For 16 crystals that contain tin, the table lists volume per atom and density. These are calculated values, obtained with PBEsol in VASP. Unlike the other values, the mean atomic mass does not depend on the calculations, only on the formula.

```
crystal,mean atomic mass (u),volume per atom (Å³),density (g/cm³)
Si11Sn (Cm),35.6,21.047,2.81
Si2Ge3SnN8 (Imm2),36.1,9.914,6.04
Si7Sn (Amm2),39.4,21.631,3.03
K2SnCl6 (P2_1/c),45.5,28.078,2.69
LiMgSn (P6_3/mmc),50.0,21.521,3.86
Mg4SnSe3S2 (R-3m),51.7,20.351,4.22
Cu2ZnSnS4 (P-42c),54.9,19.443,4.69
V6NiSn (Pm-3),60.4,13.511,7.42
Sc5Sn3 (P6_3/mcm),72.6,22.692,5.31
Ni2CuSn (F-43m),74.9,12.893,9.65
MgZnSn2As4 (I-4),78.3,26.294,4.95
Hf4Hg3SnO12 (Im-3),81.3,12.913,10.46
Cu2AgSn (Heusler),88.4,15.321,9.58
GeSn (Pm),95.7,28.541,5.57
CdHg2SnTeS3 (I4/mmm),107.0,22.793,7.80
SnPb5Se2S4 (Cmmm),120.1,26.230,7.60
```

The table suggests that the density tends to be higher in crystals whose mean atomic mass is higher, at least as a rule. There are exceptions, such as Mg4SnSe3S2 compared with Si2Ge3SnN8. The mean atomic mass is higher for Mg4SnSe3S2, at 51.7 u rather than 36.1 u, and yet the density is lower, at 4.22 g/cm³ rather than 6.04 g/cm³. The heavier atoms in Mg4SnSe3S2 are outweighed by the room they take up. The volume per atom is 20.351 Å³, against 9.914 Å³ for Si2Ge3SnN8, which is why Mg4SnSe3S2 ends up the less dense. Comparing GeSn with Ni2CuSn turns up another exception. The mean atomic mass of GeSn is higher at 95.7 u, against 74.9 u for Ni2CuSn, whereas its density is lower, at 5.57 g/cm³ against 9.65 g/cm³. GeSn has heavier atoms than Ni2CuSn and yet is less dense. That is entirely down to the space they occupy, a volume per atom of 28.541 Å³ against 12.893 Å³. Although Si11Sn and Si2Ge3SnN8 share nearly the same mean atomic mass, 35.6 u against 36.1 u, the density of Si11Sn is 2.81 g/cm³ and that of Si2Ge3SnN8 is 6.04 g/cm³, a clear difference. The density is highest for Hf4Hg3SnO12, at 10.46 g/cm³, and lowest for K2SnCl6, at 2.69 g/cm³.

Bear in mind that these calculations say nothing about whether every one of these crystals can be made. Some are known only as predictions.